This table brings together 9 crystals of space group Immm and their density of states near the Fermi level and Fermi velocity. The numbers come from PBEsol calculations run in FLEUR MaX-R8.1. Unlike the other columns, the mean atomic mass needs no calculation: it comes straight from the formula.

```
crystal  mean atomic mass (u)  DOS within 0.2 eV of the Fermi level (states/eV per atom)  mean Fermi velocity (×10⁵ m/s)
TiTaSi2                    71                                                        0.5                             5.5
TaNbSi2                    83                                                        0.5                             7.5
NbVSi2                     50                                                        0.6                             5.4
VNi2                       56                                                        0.8                             3.5
Cu2Rh                      77                                                        1.1                             3.1
TaVSi2                     72                                                        0.6                             5.5
TaPd2                     131                                                        0.6                             5.2
TiNbSi2                    49                                                        0.5                             5.4
TiVSi2                     39                                                        0.6                             4.1
```

Looking down the Fermi velocity column, the largest value belongs to TaNbSi2 (7.5 ×10⁵ m/s) and the smallest to Cu2Rh (3.1 ×10⁵ m/s). On the whole, crystals with a higher Fermi velocity have a lower density of states near the Fermi level, though not every pair follows this. Not every crystal fits, though. TaVSi2 has a higher Fermi velocity than TiNbSi2 (5.5 ×10⁵ m/s against 5.4 ×10⁵ m/s), yet a higher density of states near the Fermi level (0.6 states/eV per atom against 0.5 states/eV per atom). TiVSi2 4.1 ×10⁵ m/s, TiNbSi2 5.4 ×10⁵ m/s, TiTaSi2 5.5 ×10⁵ m/s: along this series, where one element moves down its group, the Fermi velocity rises at every step.